Computed net spin moment per atom and band gap across crystals that contain manganese

For 8 crystals that contain manganese, I calculated net spin moment per atom and band gap with PBE in GPAW, and the table collects them. For the structures themselves, a prior relaxation with rVV10 was used. Mean atomic masses are taken from the formulas rather than calculated.

| crystal | mean atomic mass (u) | net moment per atom (μB) | band gap (eV) |
|---|---|---|---|
| MnCoBr2Cl2 (C2/m) | 57.43 | 1.3 | 0.000 |
| MnNiBr2Cl2 (C2/m) | 57.39 | 1.2 | 0.234 |
| MnCl3 (P3_212) | 40.32 | 1.0 | 0.243 |
| MnI2 (C2/m) | 102.91 | 0.0 | 1.381 |
| MgMnBr2Cl2 (C2/m) | 51.66 | 0.8 | 1.585 |
| MnZnBr2Cl2 (C2/m) | 58.50 | 0.8 | 1.626 |
| MnBr2 (R-3m) | 71.58 | 0.0 | 1.755 |
| MnCl2 (R-3m) | 41.95 | 0.0 | 1.945 |

There is a tendency for net spin moment per atom and band gap to move in opposite directions: where the net spin moment per atom is larger, the band gap is usually smaller. Compare MnZnBr2Cl2 with MnI2: MnZnBr2Cl2 has the larger net spin moment per atom, 0.8 μB against 0.0 μB, while its band gap of 1.626 eV is larger than the 1.381 eV of MnI2. MnCl2 has the largest band gap here (1.945 eV), and MnCoBr2Cl2 the smallest (0.000 eV).